## Calculated Poisson's ratio, mean nearest-neighbour distance and minimum optical phonon frequency of crystals that contain hafnium

For 9 crystals that contain hafnium I have computed the Poisson's ratio, mean nearest-neighbour distance and minimum optical phonon frequency with PBE+D3(BJ), using the unnamed code. The results are collected in the table below.

| crystal | structure | Poisson's ratio | mean nearest-neighbour distance (Å) | min. optical phonon at Γ (cm⁻¹) |
|---|---|---|---|---|
| HfTiTe4 | P-3m1 | 0.2077 | 2.81 | 31 |
| ZrHfI8 | P2 | 0.2417 | 2.77 | 26 |
| HfSnSe2S2 | P3m1 | 0.2423 | 2.61 | 24 |
| Hf3SeS5 | P3m1 | 0.2092 | 2.55 | 21 |
| HfSeS | P-3m1 | 0.2078 | 2.61 | 17 |
| HfPt3Te8 | C2/m | 0.3125 | 2.73 | −50 |
| HfPt3S8 | C2/m | 0.2538 | 2.41 | −62 |
| HfPtS4 | P2/m | 0.2455 | 2.44 | −83 |
| HfPtSe2S2 | P2/m | 0.2596 | 2.49 | −89 |

The Poisson's ratio ranges from 0.2077 for HfTiTe4 to 0.3125 for HfPt3Te8. By and large, minimum optical phonon frequency and Poisson's ratio run against each other in this table. A counterexample: ZrHfI8 (minimum optical phonon frequency 26 cm⁻¹, Poisson's ratio 0.2417) and HfSeS (minimum optical phonon frequency 17 cm⁻¹, Poisson's ratio 0.2078). The minimum optical phonon frequency of ZrHfI8 is higher, yet its Poisson's ratio is higher. HfPt3Te8 and HfPtS4 also run against the tendency: the minimum optical phonon frequency is −50 cm⁻¹ for HfPt3Te8 and −83 cm⁻¹ for HfPtS4, yet the Poisson's ratio is 0.3125 for HfPt3Te8 and 0.2455 for HfPtS4, so the Poisson's ratio of HfPt3Te8 is higher. I have separated the 4 crystals that contain platinum from the rest. Their mean Poisson's ratio is 0.2679, against 0.2217 for the others. Readers of the table should take each negative phonon frequency as an imaginary frequency. A structure with one of these is not stable in the form shown.